In the table, 11 crystals of space group P6_3/mmc are given with their degree of spin polarisation near the Fermi level and net spin moment per atom, which were obtained from PBEsol calculations in FLEUR MaX-R8.1. The crystal structures had been relaxed with PBE before these calculations. The mean atomic mass is derived from the formula of each crystal rather than calculated.

```
crystal  degree of spin polarisation (%)  mean atomic mass (u)  net moment per atom (μB)
Co3Mo                               1.90                  68.2                      0.15
LaCrGe3                            46.77                  81.8                      0.26
Ce3Al                              27.95                 111.8                      0.31
MnZn3                              22.77                  62.8                      0.78
Mn3Ga                              58.02                  58.6                      0.87
MnNiGe                             18.32                  62.1                      0.97
MnSi                               27.27                  41.5                      1.19
Co3Ir                               1.47                  92.3                      1.22
Mn3Sn                               4.69                  70.9                      1.30
Co                                 65.47                  58.9                      1.62
GdMnPb                             52.62                 139.8                      3.55
```

In this table, net spin moment per atom and degree of spin polarisation near the Fermi level do not appear to be related in any clear way. The net spin moment per atom of GdMnPb, 3.55 μB, is the largest value in the table. At the other end, 0.15 μB is obtained for Co3Mo.